The band gap, ionisation energy and electron affinity shown for the following 17 films with (110) faces were obtained by calculation, with SCAN as the method and VASP 6.6.1 as the code. The structures used here come from an earlier relaxation with PBE.

```
crystal	crystal structure	film	band gap (eV)	ionisation energy (eV)	electron affinity (eV)
MgGeP2(110)	I-42d	4.1 Å	1.550	5.898	4.35
SiO2(110)	C222_1	4.4 Å	6.088	8.780	2.69
InAs(110)	zinc blende	10.9 Å	0.748	5.048	4.30
PbSe(110)	rock salt	11.0 Å	0.264	4.663	4.40
Mg2Si(110)	–	11 Å, Mg at the surface	0.517	4.092	3.57
TiPtSi(110)	half-Heusler	10.4 Å	0.194	4.386	4.19
CdTe(110)	zinc blende	11.7 Å	1.503	5.484	3.98
KAg3Se2(110)	C2/m	4.2 Å	2.433	4.947	2.51
Ga5Bi2Sb3(110)	–	11 Å, Bi at the surface	0.297	4.298	4.00
NaBr(110)	rock salt	10.6 Å	4.294	6.246	1.95
SiGe(110)	zinc blende	6.0 Å, H-capped	1.822	4.962	3.14
GaAs(110)	zinc blende	12.2 Å	1.005	5.098	4.09
YN(110)	rock salt	6.9 Å	1.210	2.954	1.74
MgSiN2(110)	I-42d	9.8 Å	2.993	5.540	2.55
ZnBeSe2(110)	I-42d	9.7 Å	2.906	6.166	3.26
AlN(110)	zinc blende	6.2 Å	2.872	5.971	3.10
HgTe(110)	zinc blende	9.4 Å	0.579	5.059	4.48
```

As a rule, the ionisation energy is higher where the band gap is larger, though the trend is not strict. Compare KAg3Se2(110) with GaAs(110): the band gap is 2.433 eV for KAg3Se2(110) and 1.005 eV for GaAs(110), so KAg3Se2(110) has the larger band gap. Its ionisation energy, however, is lower, 4.947 eV against 5.098 eV.

The same kind of exception appears for YN(110) and PbSe(110). Of the two, YN(110) has the larger band gap, 1.210 eV against 0.264 eV, but its ionisation energy is lower: 2.954 eV against 4.663 eV for PbSe(110). Of all entries, TiPtSi(110) shows the smallest band gap, 0.194 eV, while SiO2(110) shows the largest, 6.088 eV.